### Computed lattice parameter b and reflectance at 589 nm for a set of crystals of space group Amm2

We report the lattice parameter b and reflectance at 589 nm of 7 crystals of space group Amm2, calculated at the r2SCAN level with VASP. The column for mean atomic mass is taken from the formula and is not a result of the calculations. The synthesisability of all these crystals cannot be assessed from such calculations, and certain of them are known only as hypothetical structures.

| crystal | b (Å) | reflectance at 589 nm (%) | mean atomic mass (u) |
|---|---|---|---|
| Li8GeSnO8 | 7.94 | 7.71 | 20.8 |
| VTlF8 | 6.21 | 10.43 | 40.7 |
| ScB3N4 | 7.10 | 19.13 | 16.7 |
| AlAgSe2 | 8.12 | 22.05 | 73.2 |
| Zn2Cu4GeSnSe8 | 7.97 | 24.76 | 75.5 |
| Zr2HfTiN2 | 7.68 | 46.59 | 72.8 |
| Zr2TiTaN2 | 7.70 | 49.19 | 73.2 |

In broad terms, the mean atomic mass tends to be higher where the reflectance at 589 nm is higher. Comparing Zr2HfTiN2 with AlAgSe2 illustrates a departure from the trend. With a reflectance at 589 nm of 46.59 % against 22.05 %, Zr2HfTiN2 might be expected to follow the pattern, yet its mean atomic mass of 72.8 u is lower than the 73.2 u found for AlAgSe2. Across the table, the reflectance at 589 nm spans from 7.71 % in Li8GeSnO8 up to 49.19 % in Zr2TiTaN2. A mean reflectance at 589 nm of 38.30 % is obtained for the 3 crystals that contain nitrogen, as opposed to 16.24 % for the rest of the set.